# Lattice parameter a, bulk modulus, Young's modulus and formation energy for a set of crystals of space group P31m that contain carbon

Using SevenNet with SevenNet-l3i5, lattice parameter a, bulk modulus, Young's modulus and formation energy were computed for 9 crystals of space group P31m that contain carbon, and these values make up the table below.

```
crystal       a (Å)  bulk modulus (GPa)  Young's modulus (GPa)  formation energy (eV/atom)
Zr2TaSi9C12   5.527               187.4                    203                       −0.11
Si5SnC6       5.482               198.2                    297                       −0.05
Ta2NbSi9C12   5.456               191.9                    237                       −0.12
Zr3Hf2NbC3N3  5.580               254.8                    331                       −1.20
Si6SnC5       5.639               114.2                    172                        0.27
TaNb2Si9C12   5.455               192.1                    233                       −0.11
ZrTa2Si9C12   5.496               192.0                    232                       −0.13
SiSn5C6       6.056               120.7                    189                        0.62
Zr3HfNb2C3N3  5.532               273.4                    346                       −1.13
```

Bulk modulus and Young's modulus tend to move together here, a higher bulk modulus mostly coming with a higher Young's modulus. Against the tendency, TaNb2Si9C12 combines a higher bulk modulus than Ta2NbSi9C12 (192.1 GPa against 191.9 GPa) with a Young's modulus that is lower (233 GPa against 237 GPa).